For each of 9 crystals of space group P4mm, the table gives the Debye temperature, maximum zone-centre phonon frequency without LO shift and elastic constant C44 as calculated with PET-OMAD-S in UPET 0.3.1.

```
crystal     elastic Debye temperature (K)  max. phonon at Γ, no LO shift (cm⁻¹)  C44 (GPa)
TaVSi2As2                             485                                448.76      109.4
Ti3Ta2Al11                            492                                346.87       83.5
Zr2Nb2CN3                             637                                649.92      108.5
Al3CoNiRu                             541                                380.90      118.8
Ti2Nb2CN3                             738                                630.80      128.5
Cu3Se2                                238                                231.84       18.3
Li2Cu2TeSe                            235                                314.18       17.6
Hf2Nb2CN3                             558                                677.62      118.8
YMg2AsC                               447                                623.99       58.1
```

Where the elastic constant C44 is higher, the Debye temperature is mostly higher too. An exception to this is Al3CoNiRu. Its elastic constant C44 (118.8 GPa) is higher than that of Zr2Nb2CN3 (108.5 GPa), yet its Debye temperature (541 K) is lower than the 637 K of Zr2Nb2CN3. At the top of the Debye temperature range is Ti2Nb2CN3 with 738 K, and at the bottom is Li2Cu2TeSe with 235 K.